# Computed volume per atom, formation energy and maximum zone-centre phonon frequency without LO shift of crystals that contain boron

We calculated the volume per atom, formation energy and maximum zone-centre phonon frequency without LO shift of 12 crystals that contain boron. The method was PBEsol, and the program was VASP 6.6.1. The results are in the table.

```
crystal            volume per atom (Å³)  formation energy (eV/atom)  max. phonon at Γ, no LO shift (cm⁻¹)
Na4BN2Cl (P4/mmm)                  25.8                      -0.700                                  1630
In3BAs2P2 (Pmm2)                   22.5                      -0.002                                   583
KCd2BO3F2 (R32)                    19.7                      -1.929                                  1245
Al2BAs3 (Imm2)                     19.5                      -0.170                                   598
LiBSe2 (Cm)                        19.3                      -0.368                                   801
B4Sb3As (I-42m)                    16.8                       0.297                                   652
InB3P4 (P-43m)                     14.6                       0.037                                   644
AuSiB (P6_3/mmc)                   13.7                       0.461                                   754
BSbO4 (I-4)                        13.2                      -1.693                                   912
In3BN4 (R-3m)                      10.8                       0.557                                   662
NbB2 (P6/mmm)                       9.1                      -0.794                                   809
AlGaB2N4 (Cm)                       8.3                      -0.884                                  1016
```

Formation energy and maximum zone-centre phonon frequency without LO shift tended to move in opposite directions. A higher formation energy usually came with a lower maximum zone-centre phonon frequency without LO shift. The tendency failed for AuSiB and Al2BAs3. AuSiB had a higher formation energy (0.461 eV/atom against -0.170 eV/atom). But its maximum zone-centre phonon frequency without LO shift of 754 cm⁻¹ was higher than the 598 cm⁻¹ of Al2BAs3. In3BN4 had the highest formation energy in the table, 0.557 eV/atom. KCd2BO3F2 had the lowest, -1.929 eV/atom.

Not all of these crystals are known to be makeable. Some exist only as calculations.